### Computed minimum direct gaps for crystals with the half-Heusler structure

The following table holds minimum direct gaps of 7 crystals with the half-Heusler structure, as computed with PBE0 in PySCF 2.15.1. The structures come from an earlier relaxation with r2SCAN, a different method from the one used here. The mean atomic mass follows from the formula of each crystal and is no output of the calculations.

```
crystal  minimum direct gap (eV)  mean atomic mass (u)
YPtSb                        1.4                   135
VFeBi                        2.7                   105
YPtP                         0.9                   105
RbAgSe                       1.8                    91
TiCoSb                       3.2                    76
RbLiSe                       3.6                    57
VFeP                         3.0                    46
```

RbLiSe has the largest minimum direct gap in the table, at 3.6 eV, and YPtP the smallest, at 0.9 eV. The mean atomic mass and the minimum direct gap tend to move in opposite directions: a higher mean atomic mass usually comes with a smaller minimum direct gap. YPtSb and YPtP do not fit the tendency. With the higher mean atomic mass (135 u against 105 u), YPtSb still has the larger minimum direct gap (1.4 eV against 0.9 eV).